The table lists 9 crystals of space group P-4m2 that contain iron together with their formation energy and net spin moment per atom, as calculated with PBE in VASP. We did not calculate the mean atomic mass. It is simply worked out from the formula.

| crystal | formation energy (eV/atom) | mean atomic mass (u) | net moment per atom (μB) |
|---|---|---|---|
| Fe2Co3Cu3 | 0.097 | 60 | 1.3 |
| La2FeMoPb2 | 0.045 | 141 | 0.3 |
| La4Fe3Sb8 | −0.626 | 113 | 0.2 |
| Ca3LaFe8 | 0.432 | 59 | 1.1 |
| FeCo3Ni3Ru | 0.054 | 64 | 1.3 |
| Ti2FeNiSn2 | −0.314 | 75 | 0.3 |
| FeNi3Pd3Pt | −0.036 | 93 | 0.8 |
| Y4Fe3Bi8 | −0.311 | 146 | 0.1 |
| Fe2CuAuBi2 | 0.307 | 132 | 0.8 |

Ca3LaFe8 comes out on top for formation energy with 0.432 eV/atom, while La4Fe3Sb8 sits at the bottom with −0.626 eV/atom. As a rough rule here, the higher the formation energy, the larger the net spin moment per atom. The trend does not hold for Fe2CuAuBi2 compared with FeCo3Ni3Ru. With 0.307 eV/atom against 0.054 eV/atom, Fe2CuAuBi2 has the higher formation energy, but its net spin moment per atom of 0.8 μB is smaller than that of FeCo3Ni3Ru, which is 1.3 μB.